For 17 point defects in crystals that contain oxygen we ran PBEsol calculations in the unnamed code. The table shows the resulting gap between filled and empty levels and change in volume per atom.

```
crystal,crystal structure,defect,gap between filled and empty levels (eV),change in volume (%)
CaO,rock salt,12.5% Ge,0.000,11.83
TiSi3O8,P2/m,"Nb-doped, cell of 48 atoms",0.000,0.85
MgZnSiO4,Imma,"Al-doped, cell of 56 atoms",0.000,0.25
MgGeO3,R-3,"Na-doped, cell of 40 atoms",0.000,1.62
CrReO4,P-43m,"In-doped, cell of 48 atoms",0.000,4.36
ZnGa2O4,spinel,"Cu-doped, cell of 28 atoms",0.000,-0.05
Ba3BPO3,P6_3/mmc,"Si-doped, cell of 48 atoms",0.000,0.28
Ca2SnO4,Pbam,"P-doped, cell of 28 atoms",0.158,5.34
LaLuY2O6,Pm,"Hf-doped, cell of 30 atoms",0.194,-1.01
ScTaO4,P2/c,"Si-doped, cell of 24 atoms",0.444,4.63
Sr3V2O8,R-3m,"P-doped, cell of 52 atoms",0.548,3.78
BiFeO3,R3c,"Ga-doped, cell of 40 atoms",0.821,0.23
Bi2O3,P31c,"Sb-doped, cell of 40 atoms",1.571,-0.44
BaZnSO,Cmcm,"Sr-doped, cell of 32 atoms",2.180,-1.12
CuScO2,P6_3/mmc,"Y-doped, cell of 32 atoms",2.275,2.50
MgSiO3,Pnma,"S-doped, cell of 40 atoms",4.140,4.39
ZrSiO4,I4_1/amd,"Ge-doped, cell of 36 atoms",4.669,1.30
```

In this table there is no clear relation between change in volume per atom and gap between filled and empty levels. The 4 crystals that contain silicon have a mean gap between filled and empty levels of 2.202 eV. For the others the mean is 0.630 eV.